**Data for crystals with the cubic perovskite structure: calculated density and volume per atom**

The following data cover 8 crystals with the cubic perovskite structure. For each, the table gives the density and volume per atom, calculated with PBE in VASP.

| crystal | density (g/cm³) | volume per atom (Å³) |
|---|---|---|
| PtPbS3 | 7.566 | 21.88 |
| PdWSe3 | 7.356 | 23.80 |
| TmNbTe3 | 6.726 | 31.83 |
| YTiTe3 | 5.691 | 30.32 |
| CsSnI3 | 4.254 | 49.36 |
| LaRhS3 | 3.424 | 32.78 |
| CsCaH3 | 2.962 | 19.74 |
| KZrCl3 | 2.926 | 26.86 |

Sorting the table by the density leaves the volume per atom without any clear pattern. All densities here follow from one relation: the mean atomic mass over the volume per atom. If the mass is in u and the volume in Å³, the factor 1.6605 converts the result to g/cm³. The largest volume per atom in the table belongs to CsSnI3 (49.36 Å³). The smallest volume per atom belongs to CsCaH3 (19.74 Å³).